# Calculated surface energy and mean nearest-neighbour distance of films with (110) faces

For 9 films with (110) faces we give the surface energy and mean nearest-neighbour distance. All values were computed with PET-OMAD-S using UPET.

| crystal | crystal structure | film | surface energy (J/m²) | mean nearest-neighbour distance (Å) |
|---|---|---|---|---|
| CuBr(110) | zinc blende | 7.9 Å | 0.053 | 2.377 |
| ZnF2(110) | rutile | 10.2 Å | 0.495 | 1.986 |
| V(110) | bcc | 8.4 Å | 2.445 | 2.463 |
| MgPtSb(110) | half-Heusler | 9.0 Å | 0.963 | 2.633 |
| LiGa2Ru(110) | Heusler | 4.3 Å | 1.022 | 2.518 |
| CdPb4Te5(110) | I4/m | 14.2 Å | 0.302 | 2.988 |
| GaAs(110) | zinc blende | 6.1 Å | 0.661 | 2.444 |
| TaTe4(110) | P4/mcc | 18.4 Å | 0.232 | 2.856 |
| AgCl(110) | rock salt | 15.4 Å | 0.378 | 2.653 |

The mean nearest-neighbour distance and the surface energy appear unrelated for these crystals. V(110) (2.463 Å) and GaAs(110) (2.444 Å) are close in mean nearest-neighbour distance. Their surface energies, 2.445 J/m² and 0.661 J/m², are not. CdPb4Te5(110) has the largest mean nearest-neighbour distance in the table (2.988 Å) and ZnF2(110) the smallest (1.986 Å).